**Maximum gap near the Fermi level and defect formation energy of point defects in crystals that contain indium**

Here are maximum gap near the Fermi level and defect formation energy for 12 point defects in crystals that contain indium. Every value was calculated with PBEsol, using the unnamed plane-wave code.

\begin{tabular}{lrrrr}
\hline
crystal & crystal structure & defect & max. gap near the Fermi level (eV) & defect formation energy (eV) \\
\hline
Ga3In2N5 & R3m & N vacancy (site 5 of 5), cell of 29 atoms & 0.6 & 3.23 \\
AlGaIn4P6 & Cm & In vacancy (site 2 of 4), cell of 35 atoms & 0.4 & 4.06 \\
Ga3In2P3S3 & Pmm2 & S interstitial, cell of 34 atoms & 1.2 & 0.46 \\
InBiSe3 & – & In-on-Bi antisite, sheet, cell of 35 atoms & 1.1 & -0.29 \\
Al2GaInN4 & Cm & Ga interstitial, cell of 33 atoms & 1.1 & 6.86 \\
Hf2InPt2Sb & I-42d & In vacancy, cell of 23 atoms & 0.5 & 3.86 \\
Al3Ga2InN6 & Cm & N vacancy (site 2 of 6), cell of 35 atoms & 1.9 & 4.45 \\
Zn3AlInO6 & R3m & O vacancy (site 4 of 6), cell of 32 atoms & 0.3 & 6.05 \\
InAs & zinc blende & As-on-In antisite, cell of 32 atoms & 0.3 & 1.25 \\
Al2In3P5 & Imm2 & Cu interstitial, cell of 31 atoms & 1.2 & 1.77 \\
Sc2GaInO6 & R3 & In-on-Sc antisite (site 1 of 2), cell of 40 atoms & 3.1 & 4.93 \\
Sc3Ga2InN6 & Cm & N vacancy (site 2 of 6), cell of 23 atoms & 0.5 & 2.01 \\
\hline
\end{tabular}

Of all entries, the Ga interstitial in Al2GaInN4 shows the highest defect formation energy, 6.86 eV, and the In-on-Bi antisite in InBiSe3 the lowest, −0.29 eV. For these crystals, knowing the defect formation energy tells you little about the maximum gap near the Fermi level. For these defects, the charge is neutral and the reference for exchanged atoms is the pure elements.